The following table gives volume per atom, density of states near the Fermi level and formation energy for 12 crystals that contain nickel. The values were obtained with OFR2, as implemented in VASP 6.6.1.

```
crystal       structure  volume per atom (Å³)  DOS within 0.2 eV of the Fermi level (states/eV per atom)  formation energy (eV/atom)
Fe2Co5Ni2Si      P4/mmm                  10.0                                                      1.813                        0.09
Ni3Ru        Cu3Au type                  11.2                                                      1.754                        0.16
V3Ni              Pm-3n                  12.3                                                      1.429                       −0.17
Fe2Ni2Ir5Si      P4/mmm                  12.4                                                      1.144                       −0.01
NiRu5             P-6m2                  13.0                                                      0.963                        0.05
Fe2Ni2Pd5Si      P4/mmm                  13.1                                                      0.987                       −0.05
CoNiPdSi6          P3m1                  13.6                                                      0.192                       −0.35
CoNiPtSi6          P3m1                  13.7                                                      0.175                       −0.42
NiPtSiGe         Pmn2_1                  14.2                                                      0.289                       −0.48
Hf2Al3Ni           R-3m                  15.9                                                      0.811                       −0.56
BaZn2Ni             R3m                  21.8                                                      0.644                       −0.21
BaNiIr2             R3m                  22.1                                                      1.029                       −0.16
```

The largest volume per atom belongs to BaNiIr2 (22.1 Å³). The smallest belongs to Fe2Co5Ni2Si (10.0 Å³). As a tendency, the formation energy is lower for the crystals with a larger volume per atom. BaNiIr2 does not follow this tendency: its volume per atom is larger than that of CoNiPtSi6 (22.1 Å³ compared with 13.7 Å³), yet its formation energy is higher (−0.16 eV/atom compared with −0.42 eV/atom). The mean volume per atom is 11.8 Å³ for the 3 crystals that contain iron and 15.3 Å³ for all others.